## Volume per atom, shear modulus and bulk modulus in a set of crystals of space group P1

The table below gives the volume per atom, shear modulus and bulk modulus of 14 crystals of space group P1. I calculated all values with GFN1-xTB in tblite 0.8.0.

| crystal | volume per atom (Å³) | shear modulus (GPa) | bulk modulus (GPa) |
|---|---|---|---|
| B4AsPN2 | 10.2 | 94 | 183.71 |
| HfSi4PbN8 | 12.1 | 49 | 151.55 |
| ScAl6Ga3In2P12 | 22.2 | 30 | 71.99 |
| Sc2Al6Ga3InP12 | 21.7 | 27 | 69.90 |
| Al6Ga4In2As3P9 | 22.5 | 31 | 68.66 |
| Ga4InAs2P3 | 23.3 | 34 | 67.06 |
| Al5InAs2P4 | 22.2 | 30 | 66.88 |
| AlGa4InAs3P3 | 23.1 | 32 | 65.94 |
| AlGa6InAs4P4 | 23.1 | 32 | 65.58 |
| Al3Ga3As4P2 | 22.4 | 32 | 64.11 |
| Al3Ga2InAs3P3 | 22.7 | 27 | 63.54 |
| Al3Ga4As7 | 23.0 | 29 | 60.90 |
| Al2Ga4As5P | 22.9 | 31 | 60.31 |
| AlGaInAs3 | 23.4 | 21 | 40.12 |

Where one crystal has a larger volume per atom than another, its bulk modulus is in most cases lower. Compared with Al3Ga2InAs3P3, Ga4InAs2P3 has a larger volume per atom, 23.3 Å³ against 22.7 Å³. Its bulk modulus, however, is higher: 67.06 GPa for Ga4InAs2P3 and 63.54 GPa for Al3Ga2InAs3P3. AlGa4InAs3P3 and Al2Ga4As5P form another exception. In my results the volume per atom of AlGa4InAs3P3 is 23.1 Å³ and that of Al2Ga4As5P is 22.9 Å³, making it the larger volume per atom of the two. The bulk modulus of AlGa4InAs3P3, however, is 65.94 GPa, which is higher than the 60.31 GPa found for Al2Ga4As5P. Of the crystals in the table, 11 contain gallium. Their mean volume per atom is 22.8 Å³, compared with 14.8 Å³ for the remaining ones. Of the crystals in the table, AlGaInAs3 has the largest volume per atom (23.4 Å³) and B4AsPN2 the smallest (10.2 Å³).